### Calculated formation energy and minimum direct gap for crystals that contain carbon

The table below lists the formation energy and minimum direct gap of 10 crystals that contain carbon, all calculated with PBEsol in the unnamed code. It is worth remembering that some of these crystals exist only on paper, and calculations of this kind do not show which ones can be made.

| crystal | structure | formation energy (eV/atom) | minimum direct gap (eV) |
|---|---|---|---|
| Sn2CN4 | Pm | 0.64 | 0.3 |
| Si4SnC5 | R3m | 0.04 | 2.0 |
| ZrSi5C6 | P3m1 | -0.14 | 1.0 |
| HfC | R3m | -0.34 | 0.7 |
| HfAlCN | P3m1 | -0.44 | 0.2 |
| MgCN2 | P6_3/mmc | -0.66 | 3.9 |
| SnCO4 | C2/m | -1.11 | 1.4 |
| TiC3O8 | C2 | -1.47 | 2.6 |
| K4ZrCO6 | Imm2 | -2.04 | 3.5 |
| RbCOF3 | P2_1/c | -2.07 | 6.4 |

In general, the minimum direct gap goes down as the formation energy goes up, although not in every case. Si4SnC5 and HfAlCN depart from this pattern. The formation energy is higher for Si4SnC5 (0.04 eV/atom) than for HfAlCN (-0.44 eV/atom), yet the minimum direct gap of Si4SnC5, at 2.0 eV, is larger than the 0.2 eV found for HfAlCN. The formation energy is almost the same for K4ZrCO6 (-2.04 eV/atom) and RbCOF3 (-2.07 eV/atom), while the minimum direct gap differs clearly: 3.5 eV against 6.4 eV.